Computed band gaps for crystals of 5 elements

For 10 crystals of 5 elements, we calculate the band gaps with PBEsol, running the calculations in SIESTA 5.4.2, and collect the results in the table below. The atomic positions and cell shapes are relaxed beforehand with r2SCAN. One column, the mean atomic mass, stands apart: the formula determines it, not the calculations. As a rule, band gaps calculated with PBEsol fall below measured band gaps.

```
crystal	structure	mean atomic mass (u)	band gap (eV)
Na3Ta2NbB2O12	Amm2	36.9	2.25
Sc3Al3Ga5BN12	P31m	31.0	2.39
AlGaIn2AsN3	P3m1	55.4	0.00
CuAgHgGeSe4	Ama2	95.1	0.00
Sr2CaMgCu4Sb4	C2/m	81.7	0.00
BaSrZrHfO6	F-43m	59.1	3.29
Sr2Pd4BiAs2P	P4mm	99.1	0.00
Cd2GeSnAsP3	Pm	73.0	0.00
SrCaTaGaO6	I-4	47.4	4.15
AlInAg2W4O16	P2	56.2	2.07
```

With a mean atomic mass of 55.4 u against 56.2 u, AlGaIn2AsN3 and AlInAg2W4O16 look alike, yet their band gaps differ clearly: 0.00 eV for AlGaIn2AsN3, 2.07 eV for AlInAg2W4O16. Crystals with a higher mean atomic mass mostly have a smaller band gap.

The trend does not hold for BaSrZrHfO6 and Na3Ta2NbB2O12. The mean atomic mass of BaSrZrHfO6 (59.1 u) exceeds that of Na3Ta2NbB2O12 (36.9 u), while the band gap of BaSrZrHfO6 (3.29 eV) is larger than the 2.25 eV of Na3Ta2NbB2O12. On average, the band gap comes to 2.94 eV for the 4 crystals that contain oxygen and to 0.40 eV for the rest.